For this sheet I ran r2SCAN+rVV10 calculations in VASP 6.6.1 on 9 crystals of four elements. The table gives the resulting maximum atomic spin moment and volume per atom. The column of mean atomic mass needs no calculation, since the formula determines it.

| crystal | structure | mean atomic mass (u) | max. spin moment of an atom (μB) | volume per atom (Å³) |
|---|---|---|---|---|
| InCoAgAu | I-4m2 | 119.6 | 1.92 | 16.8 |
| LiYbRhSb | F-43m | 101.2 | 0.00 | 17.8 |
| VWSe2S2 | P-6m2 | 76.1 | 1.03 | 19.2 |
| Cr2SeI2O | Pmm2 | 75.5 | 3.19 | 24.4 |
| AgMoP2Se6 | C2 | 74.0 | 2.36 | 23.9 |
| CeRuPO | P4/nmm | 72.0 | 0.65 | 15.9 |
| CrAgP2Se6 | C2 | 69.6 | 3.12 | 23.3 |
| La2FeBiO6 | R-3 | 63.9 | 4.09 | 14.3 |
| CaMn2AsP | P3m1 | 51.2 | 4.06 | 20.3 |

Crystals with a larger maximum atomic spin moment mostly have a lower mean atomic mass. I note an exception in InCoAgAu and CeRuPO: InCoAgAu has the larger maximum atomic spin moment (1.92 μB, against 0.65 μB for CeRuPO), while its mean atomic mass of 119.6 u is higher than the 72.0 u of CeRuPO.